# Crystals that contain tin: calculated band gaps

The following values of band gaps for 8 crystals that contain tin are calculated, not measured. The calculations used PBE+D3 as implemented in PySCF. These calculations start from structures that had already been relaxed with PBE+D3(BJ). Mean atomic masses are taken from the chemical formula rather than from the calculations.

```
crystal            mean atomic mass (u)  band gap (eV)
HgSnS3 (R-3)                         83          0.523
CdSnS3 (R-3)                         65          0.457
SnS2 (P6_3mc)                        61          0.970
SnSe2 (CdI2 type)                    92          0.279
SnSeS (P3m1)                         77          0.681
SnS2 (CdI2 type)                     61          1.107
SnSeS (P2_1/m)                       77          0.619
SnPb3I8 (P2/m)                      146          1.999
```

The band gap is largest for SnPb3I8, at 1.999 eV, and smallest for SnSe2, at 0.279 eV. Knowing the mean atomic mass of a crystal in this set gives little indication of its band gap. Splitting the table, the 3 crystals that contain selenium give a mean band gap of 0.526 eV, while the others give 1.011 eV.